The following table gives the Fermi velocity and lattice parameter a for 7 crystals of space group Pmm2 that contain tungsten. These values come from PBE calculations carried out in SIESTA.

```json
[
  {"crystal": "WMoN2", "mean Fermi velocity (×10⁵ m/s)": 5.34, "a (Å)": 2.873},
  {"crystal": "PtIrWMo", "mean Fermi velocity (×10⁵ m/s)": 5.04, "a (Å)": 2.770},
  {"crystal": "NiIrW2", "mean Fermi velocity (×10⁵ m/s)": 4.17, "a (Å)": 2.749},
  {"crystal": "PtRuW2", "mean Fermi velocity (×10⁵ m/s)": 4.07, "a (Å)": 2.792},
  {"crystal": "VWN2", "mean Fermi velocity (×10⁵ m/s)": 3.78, "a (Å)": 2.773},
  {"crystal": "W2SiC", "mean Fermi velocity (×10⁵ m/s)": 3.33, "a (Å)": 2.868},
  {"crystal": "CrWN2", "mean Fermi velocity (×10⁵ m/s)": 3.28, "a (Å)": 2.769}
]
```

The lattice parameter a and the Fermi velocity show no clear relation in this set. Values of the lattice parameter a lie between 2.749 Å, for NiIrW2, and 2.873 Å, for WMoN2.